This table collects calculated outward shift of the neighbours and maximum atomic spin moment for 9 nickel vacancies, obtained with r2SCAN in the unnamed plane-wave code.

```
crystal,crystal structure,defect,mean outward shift of neighbours (Å),max. spin moment of an atom (μB)
In2Ni9Sb,P4/mmm,"Ni vacancy (site 4 of 4), cell of 47 atoms",-0.011,0.41
Na2NiO2,Immm,"Ni vacancy, cell of 34 atoms",0.285,0.47
Ni,R-3m,"Ni vacancy (site 1 of 2), cell of 26 atoms",-0.026,0.82
NiWO4,P2/c,"Ni vacancy, cell of 23 atoms",0.117,1.42
KNiF3,cubic perovskite,"Ni vacancy, cell of 39 atoms",0.193,1.69
CoNi9Pd2,P4/mmm,"Ni vacancy (site 2 of 4), cell of 47 atoms",-0.020,2.11
FeCo2Ni,P3m1,"Ni vacancy, cell of 35 atoms",-0.021,2.85
FeNi,P4/mmm,"Ni vacancy, cell of 31 atoms",-0.018,2.99
MnNiHO3,Cmc2_1,"Ni vacancy, cell of 23 atoms",0.101,3.28
```

The maximum atomic spin moment of the Ni vacancy in MnNiHO3, 3.28 μB, is the largest value in the table, and that of the Ni vacancy in In2Ni9Sb, 0.41 μB, is the smallest. For these crystals, knowing the maximum atomic spin moment says little about the outward shift of the neighbours.